In the following table, 13 crystals with the rock-salt structure are compared by their band gaps. These values come from calculations with rSCAN in Quantum ESPRESSO. For the relaxation of the crystal structures, PBEsol was used, a different method from the one behind these values. The mean atomic mass in the table is not a result of the calculations. It follows directly from the formula of each crystal.

```
crystal,mean atomic mass (u),band gap (eV)
CsBr,106.41,4.846
AgBr,93.89,1.169
LaS,85.48,0.000
CsCl,84.18,5.441
AgCl,71.66,1.392
ZrN,52.62,0.000
RbH,43.24,3.202
ScP,37.97,0.000
CoO,37.47,0.000
NiO,37.35,0.469
TiN,30.94,0.000
NaCl,29.22,5.868
LiCl,21.20,7.318
```

Comparing the band gap with the mean atomic mass does not show a clear pattern in this table.